Point defects in crystals that contain manganese: maximum atomic spin moment and density of states near the Fermi level

I calculated the maximum atomic spin moment and density of states near the Fermi level of 6 point defects in crystals that contain manganese with LDA. The program used was FLEUR. The results are collected in the table. The crystal structures had been relaxed with PBE before these calculations.

| crystal | crystal structure | defect | max. spin moment of an atom (μB) | DOS within 0.4 eV of the Fermi level (states/eV per atom) |
|---|---|---|---|---|
| MnNiGe | P6_3/mmc | 25% Al, −2% biaxial strain in the (0001) plane | 2.64 | 0.8 |
| V2MnFe | P4/mmm | 25% Cr | 0.00 | 0.8 |
| Mn2AlInGe2 | P4mm | 25% Si | 1.72 | 0.6 |
| LaMnSi | P4/nmm | 25% In | 1.81 | 1.1 |
| MnNi2Sb | Heusler | 25% Li | 3.56 | 0.5 |
| Mn3Co3Pt2 | P4mm | 25% Au | 3.23 | 1.4 |

The maximum atomic spin moment ranges from 0.00 μB for V2MnFe with 25% Cr to 3.56 μB for MnNi2Sb with 25% Li. In this table, the density of states near the Fermi level and the maximum atomic spin moment are not clearly related.